For 20 crystals that contain tellurium, the minimum direct gaps were computed with VASP using PBE0. The values are collected in the table below. The structures used here are those obtained from a preceding relaxation with PBEsol. Unlike the other columns, the mean atomic mass requires no calculation, since it is fixed by the formula.

```
crystal        structure  minimum direct gap (eV)  mean atomic mass (u)
Hg6TeS5             P31m                    0.823                   124
Ge2TeSe             R-3m                    0.882                    88
TlBiTe2             R-3m                    1.051                   167
ZnHgTeS             P3m1                    1.229                   106
GePb4Te4Se           R3m                    1.311                   149
Cd4TeSe2S           P3m1                    1.607                    96
Cd2TeSe             P3m1                    1.780                   108
MgHgTeSe            Pmm2                    1.896                   108
GaCuTe2            I-42d                    1.928                    97
Cd4Te3S             Pmm2                    2.071                   108
Zn4Te2SeS           Amm2                    2.317                    78
MgCdTeSe            P3m1                    2.417                    86
YTlTe2              R-3m                    2.421                   137
Zn4Te3S             Pmm2                    2.641                    85
BeCdTeSe            P3m1                    2.897                    82
Na2Te       antifluorite                    3.539                    58
Mg5Te3Se2          I-4m2                    3.568                    66
Rb2Te       antifluorite                    3.648                   100
MgTe              P6_3mc                    3.944                    76
Li4TeO5              P-1                    5.511                    24
```

Crystals with a higher mean atomic mass tend to have a smaller minimum direct gap. Counter to this trend, the mean atomic mass of YTlTe2 (137 u) is higher than that of Ge2TeSe (88 u), and yet the minimum direct gap of YTlTe2 (2.421 eV) is larger than that of Ge2TeSe (0.882 eV).